The table lists the distance to the site's neighbours, density of states near the Fermi level, change in volume per atom and substitution energy of 10 tantalum-doped crystals, calculated with r2SCAN+SOC in the unnamed plane-wave code.

| crystal | crystal structure | defect | mean distance to neighbours (Å) | DOS within 0.4 eV of the Fermi level (states/eV per atom) | change in volume (%) | substitution energy (eV) |
|---|---|---|---|---|---|---|
| LuH2 | fluorite | Ta-doped, cell of 24 atoms | 1.9779 | 0.19 | −4.601 | 2.088 |
| Sc | fcc | Ta-doped, cell of 27 atoms | 3.1555 | 1.64 | −1.799 | 0.396 |
| Hf4Co7Ge6 | Im-3m | Ta-doped, cell of 34 atoms | 2.7421 | 0.54 | −0.605 | 1.418 |
| Zr6In2Co | P-62m | Ta-doped, cell of 27 atoms | 3.1800 | 1.04 | −1.089 | 0.952 |
| VB2 | P6/mmm | Ta-doped, cell of 24 atoms | 2.3424 | 0.38 | 2.599 | 0.501 |
| BaSi2 | CdI2 type | Ta-doped, cell of 27 atoms | 2.7691 | 0.40 | −2.143 | 3.193 |
| NbIr | P4/mmm | Ta-doped, cell of 32 atoms | 2.8261 | 0.81 | 0.020 | −0.176 |
| TiCr2 | cubic Laves | Ta-doped, cell of 24 atoms | 2.8697 | 0.57 | 0.364 | −0.274 |
| Zr2NbC2N | P-3m1 | Ta-doped, cell of 24 atoms | 2.2604 | 0.25 | −0.176 | −0.116 |
| HfB2 | P6/mmm | Ta-doped, cell of 24 atoms | 2.4861 | 0.13 | −1.170 | 1.069 |

The substitution energy ranges from −0.274 eV for Ta-doped TiCr2 up to 3.193 eV for Ta-doped BaSi2. In general, where the substitution energy is higher, the change in volume per atom is smaller. Compare Ta-doped Hf4Co7Ge6 and Ta-doped Sc. The substitution energy of Ta-doped Hf4Co7Ge6 is higher, 1.418 eV against 0.396 eV, yet its change in volume per atom of −0.605 % is larger than the −1.799 % of Ta-doped Sc.

Each defect is neutral, and its energy counts atoms as exchanged with the pure elements.